The table below lists the maximum shift of a host atom and gap between filled and empty levels of 7 point defects in crystals that contain germanium. All values were calculated with rVV10 in the unnamed plane-wave code.

| crystal | crystal structure | defect | max. shift of a host atom (Å) | gap between filled and empty levels (eV) |
|---|---|---|---|---|
| MgGe2Br6 | P-3m1 | Mg-on-Ge antisite, cell of 36 atoms | 0.133 | 2.348 |
| MgGeSn2O4 | Pm | O vacancy (next to 1 Ge, 2 Mg and 1 Sn), cell of 31 atoms | 0.228 | 0.519 |
| Ge3SnTe2Se2 | Pm | O interstitial, cell of 33 atoms | 0.997 | 0.495 |
| GeBi4Te7 | P-3m1 | Te interstitial, cell of 37 atoms | 1.085 | 0.251 |
| GeBi2Sb2Te7 | P3m1 | Sb-on-Te antisite (site 5 of 7), cell of 36 atoms | 0.126 | 0.000 |
| GeBi2Sb2S7 | P3m1 | H interstitial, cell of 37 atoms | 0.753 | 0.000 |
| GeBiSbTe4 | R3m | Ge interstitial, cell of 29 atoms | 0.390 | 0.000 |

Knowing the maximum shift of a host atom of a crystal in this table does not allow a reliable guess at its gap between filled and empty levels.